Calculated lattice parameter c and density of crystals with the wurtzite structure

In the table that follows, 11 crystals with the wurtzite structure are listed together with their lattice parameter c and density. These values were not measured but calculated, with AM05 in VASP.

```json
[
  {"crystal": "PtSi", "c (Å)": 6.929, "density (g/cm³)": 9.828},
  {"crystal": "GaSb", "c (Å)": 7.113, "density (g/cm³)": 5.537},
  {"crystal": "GaP", "c (Å)": 6.318, "density (g/cm³)": 4.156},
  {"crystal": "SiC", "c (Å)": 5.045, "density (g/cm³)": 3.223},
  {"crystal": "GeC", "c (Å)": 5.326, "density (g/cm³)": 5.812},
  {"crystal": "InAs", "c (Å)": 7.074, "density (g/cm³)": 5.545},
  {"crystal": "InN", "c (Å)": 5.718, "density (g/cm³)": 6.892},
  {"crystal": "NbN", "c (Å)": 6.012, "density (g/cm³)": 6.796},
  {"crystal": "CdTe", "c (Å)": 7.551, "density (g/cm³)": 5.746},
  {"crystal": "MgO", "c (Å)": 5.048, "density (g/cm³)": 2.809},
  {"crystal": "PbS", "c (Å)": 5.954, "density (g/cm³)": 6.249}
]
```

Among the crystals of the table, PtSi had the highest density, at 9.828 g/cm³, and MgO the lowest, at 2.809 g/cm³. Between the lattice parameter c and the density, no clear relation could be made out for these crystals.